Here we have 14 crystals that contain zirconium. Their Drude plasma energy, volume per atom, phonon-limited resistivity at 300 K and c-axis product of resistivity and mean free path were computed with r2SCAN, using the unnamed plane-wave code.

```
crystal   structure  Drude plasma energy (eV)  volume per atom (Å³)  resistivity from phonons at 300 K (μΩ cm)  c-axis product of resistivity and mean free path (×10⁻¹⁶ Ω m²)
ScZrN2         R-3m                      6.52                 11.71                                      13.35                                                            10.6
ZrHfCN       P4/mmm                      6.36                 12.30                                      13.65                                                            10.7
ZrNbC2         R-3m                      5.70                 12.08                                      23.00                                                            10.2
ZrTaN        P4/nmm                      5.29                 14.46                                      21.61                                                            14.6
ZrRu2Si2     I4/mmm                      5.15                 15.52                                      20.50                                                             9.9
ZrVC2          R-3m                      4.56                 10.89                                      59.68                                                             8.8
ZrTiN2        P-6m2                      4.37                 10.79                                      20.46                                                             8.1
Zr2TiIn      P4/mmm                      4.19                 21.38                                      51.37                                                            16.3
Zr2C           R-3m                      3.92                 17.35                                      25.53                                                            26.4
Zr2GaSb3      P-4m2                      3.87                 22.61                                      31.36                                                           100.4
ZrTiSi       P4/nmm                      3.71                 17.61                                      39.20                                                            23.6
Zr2CuSb3      P-4m2                      3.54                 22.18                                      39.97                                                            67.9
Zr2PC         P-3m1                      3.53                 15.74                                     112.17                                                            17.8
ZrHfC2       P4/mmm                      3.29                 12.78                                      16.29                                                            29.4
```

As a rule, crystals with a larger c-axis product of resistivity and mean free path here have a lower Drude plasma energy, though not every pair follows it. The tendency does not hold for ZrHfCN and ZrTiN2. The c-axis product of resistivity and mean free path is 10.7 ×10⁻¹⁶ Ω m² for ZrHfCN and 8.1 ×10⁻¹⁶ Ω m² for ZrTiN2, while the Drude plasma energy is 6.36 eV and 4.37 eV respectively, so the Drude plasma energy of ZrHfCN is higher. If we split the table, the 4 crystals that contain nitrogen average 5.63 eV in Drude plasma energy, the remaining ones 4.15 eV. The highest Drude plasma energy in the table belongs to ScZrN2 (6.52 eV), the lowest to ZrHfC2 (3.29 eV).